Minimum optical phonon frequency and bulk modulus of crystals of space group Imm2

Here you find calculated minimum optical phonon frequency and bulk modulus for 12 crystals of space group Imm2. The method is PBEsol, and the program is VASP. Note the difference: the mean atomic mass is not computed. It is fixed by the formula.

```
crystal      min. optical phonon at Γ (cm⁻¹)  mean atomic mass (u)  bulk modulus (GPa)
AlIn2P2N                                  57                    55                  91
Si7GeSn2                                  54                    51                  77
Al2GaSbAs2                                66                    66                  65
CdHg4S5                                   23                   108                  60
Zn5Te2Se3                                 51                    82                  58
Hg3SeS2                                   22                   124                  57
In3SbAsP                                  39                    95                  53
CdHg4Se5                                  20                   131                  52
ZnHg2Te2Se                                18                   133                  48
MgZn2Cd2Te5                               26                   102                  43
Al2GaBi3                                  38                   125                  43
CdHg4Te5                                  20                   155                  42
```

Crystals with a higher mean atomic mass tend to have a lower minimum optical phonon frequency. Compare Al2GaSbAs2 (mean atomic mass 66 u, minimum optical phonon frequency 66 cm⁻¹) with Si7GeSn2 (mean atomic mass 51 u, minimum optical phonon frequency 54 cm⁻¹). Al2GaSbAs2 has the higher mean atomic mass, yet the higher minimum optical phonon frequency. Al2GaBi3 and CdHg4S5 are also an exception. Al2GaBi3 has the higher mean atomic mass (125 u against 108 u). But its minimum optical phonon frequency is higher: 38 cm⁻¹ against 23 cm⁻¹. Take the 5 crystals that contain mercury. On average, their minimum optical phonon frequency is 21 cm⁻¹. The other crystals average 47 cm⁻¹. Of all crystals in the table, Al2GaSbAs2 has the highest minimum optical phonon frequency (66 cm⁻¹). ZnHg2Te2Se has the lowest minimum optical phonon frequency (18 cm⁻¹).